The table below lists the maximum atomic spin moments of 14 crystals that contain titanium, calculated with PBEsol in VASP. The calculations do not produce the mean atomic mass, which is determined by the formula of each crystal.

\begin{tabular}{lrr}
\hline
crystal & mean atomic mass (u) & max. spin moment of an atom (μB) \\
\hline
TiNbSiGeO8 (I-4m2) & 30.8 & 0.59 \\
Ti2CrN3 (C2/m) & 31.6 & 1.73 \\
TiCo2O4 (spinel) & 32.8 & 2.53 \\
TiNb2VO8 (Pmmm) & 34.4 & 1.36 \\
Zr2Ti2VN5 (Imm2) & 39.9 & 0.42 \\
Ti3V3Si2Ge (P-62m) & 47.2 & 0.48 \\
Ti3TaN4 (Pmm2) & 47.6 & 0.43 \\
TiCo3N (Pm-3m) & 47.7 & 0.83 \\
TiTaO4 (Pmmm) & 48.8 & 0.35 \\
TiTaO4 (P4/mmm) & 48.8 & 0.69 \\
Eu2TiSnO6 (P4/mmm) & 56.6 & 6.56 \\
TiNi4Mo (F-43m) & 63.1 & 0.56 \\
TiMnCo4Sn2 (P4/mmm) & 72.0 & 3.27 \\
TiTe (rock salt) & 87.7 & 0.47 \\
\hline
\end{tabular}

Eu2TiSnO6 tops the table for maximum atomic spin moment with 6.56 μB, while TiTaO4 (Pmmm) comes last with 0.35 μB. The mean atomic mass does not appear to follow the maximum atomic spin moment in any consistent way here.